Table: density and band gap of crystals that contain hafnium

The following table covers 10 crystals that contain hafnium. It shows their calculated density and band gap, obtained with revPBE in SIESTA 5.4.2.

```json
[
  {"crystal": "HfCo3B2", "structure": "P6/mmm", "density (g/cm³)": 9.99, "band gap (eV)": 0.000},
  {"crystal": "HfTiN2", "structure": "P4/mmm", "density (g/cm³)": 9.62, "band gap (eV)": 0.000},
  {"crystal": "HfAu2", "structure": "I4/mmm", "density (g/cm³)": 16.71, "band gap (eV)": 0.000},
  {"crystal": "Zr4HfN5", "structure": "I4/m", "density (g/cm³)": 8.31, "band gap (eV)": 0.000},
  {"crystal": "HfAl2Co3", "structure": "P6/mmm", "density (g/cm³)": 8.13, "band gap (eV)": 0.000},
  {"crystal": "Zr3HfTi4Si8", "structure": "Pmm2", "density (g/cm³)": 5.36, "band gap (eV)": 0.000},
  {"crystal": "Hf2SnPbO6", "structure": "P4/mmm", "density (g/cm³)": 8.90, "band gap (eV)": 2.112},
  {"crystal": "Ba2HfTiO6", "structure": "Fm-3m", "density (g/cm³)": 7.00, "band gap (eV)": 2.321},
  {"crystal": "HfO2", "structure": "Pbcn", "density (g/cm³)": 9.21, "band gap (eV)": 4.572},
  {"crystal": "HfO2", "structure": "P4_2/nmc", "density (g/cm³)": 10.09, "band gap (eV)": 4.618}
]
```

The density and the band gap show no clear relation in this table. HfCo3B2 and HfO2 (P4_2/nmc) have nearly the same density, 9.99 g/cm³ and 10.09 g/cm³. Their values of band gap, however, differ clearly: 0.000 eV against 4.618 eV. HfAu2 has the highest density in the table, 16.71 g/cm³. At the other end, Zr3HfTi4Si8 has the lowest density, 5.36 g/cm³. The 3 crystals that contain titanium have a mean density of 7.33 g/cm³. For the rest, the mean is 10.19 g/cm³.